For this exercise I calculated the density of states near the Fermi level and mean nearest-neighbour distance of 9 crystals that contain oxygen with PBEsol, running SIESTA, and collected the results in the table below. The mean atomic mass in the table is not a result of the calculations. It follows from the formula alone.

\begin{tabular}{lrrrr}
\hline
crystal & structure & mean atomic mass (u) & DOS within 0.2 eV of the Fermi level (states/eV per atom) & mean nearest-neighbour distance (Å) \\
\hline
Ag2O3 & Pn-3m & 52.7 & 0.75 & 2.1752 \\
SrGeCO & P3m1 & 47.1 & 0.93 & 2.1150 \\
VO2 & I4\_1/amd & 27.6 & 0.62 & 1.9035 \\
NiBiO3 & cubic perovskite & 63.1 & 0.49 & 2.0495 \\
TiMoPb2O6 & Fm-3m & 65.4 & 0.38 & 2.1431 \\
ZnCdSnO3 & Imm2 & 57.4 & 0.11 & 2.1212 \\
MnCoO2 & I4\_1/amd & 36.5 & 1.01 & 2.0771 \\
CuO & P4\_2/mmc & 39.8 & 0.53 & 1.9326 \\
NbO & Pm-3m & 54.5 & 0.38 & 2.0973 \\
\hline
\end{tabular}

The density of states near the Fermi level ranges from 0.11 states/eV per atom for ZnCdSnO3 up to 1.01 states/eV per atom for MnCoO2. A higher density of states near the Fermi level tends to come with a lower mean atomic mass here, although the pattern is not strict. Not every pair fits. The mean atomic mass of Ag2O3 is higher than that of CuO (52.7 u against 39.8 u), although the density of states near the Fermi level of Ag2O3 is higher (0.75 states/eV per atom against 0.53 states/eV per atom).

Keep in mind that these calculations say nothing about whether each crystal can actually be made. Some are known only on paper.